For 15 crystals of space group P4/mmm, minimum direct gaps were calculated with PW91 in GPAW, and the table gives the results. Relaxation of the structures was done earlier, with PBE. The mean atomic masses are fixed by the formulas and were not calculated.

| crystal | minimum direct gap (eV) | mean atomic mass (u) |
|---|---|---|
| SrTi2PbO6 | 2.015 | 48.65 |
| TiSnPb2O6 | 1.863 | 67.70 |
| SrCaTi2O6 | 2.115 | 31.94 |
| ScAlBi2O6 | 0.989 | 58.59 |
| TiPbSO2 | 0.288 | 63.83 |
| HfSnPb2O6 | 2.469 | 80.76 |
| ZrHfGe2O6 | 1.415 | 51.10 |
| SnPbB12 | 0.807 | 32.55 |
| KLaZr2O6 | 3.271 | 45.64 |
| Mg2ZnCdO4 | 2.081 | 36.30 |
| SrTi2SnO6 | 1.708 | 39.81 |
| KScZr2O6 | 1.988 | 36.25 |
| HfPbSO2 | 1.514 | 89.95 |
| KZr2BiO6 | 2.598 | 52.65 |
| KLaSn2O6 | 1.716 | 51.14 |

Of all entries, KLaZr2O6 has the largest minimum direct gap (3.271 eV) and TiPbSO2 the smallest (0.288 eV). Mean atomic mass and minimum direct gap show no clear relation in this table.

The minimum direct gap averages 2.393 eV among the 4 crystals that contain potassium and 1.569 eV among the rest. SrCaTi2O6 and SnPbB12 match in mean atomic mass (31.94 u against 32.55 u) but not in minimum direct gap (2.115 eV against 0.807 eV).

These calculations do not show whether all of these crystals can be made, and some exist only on paper.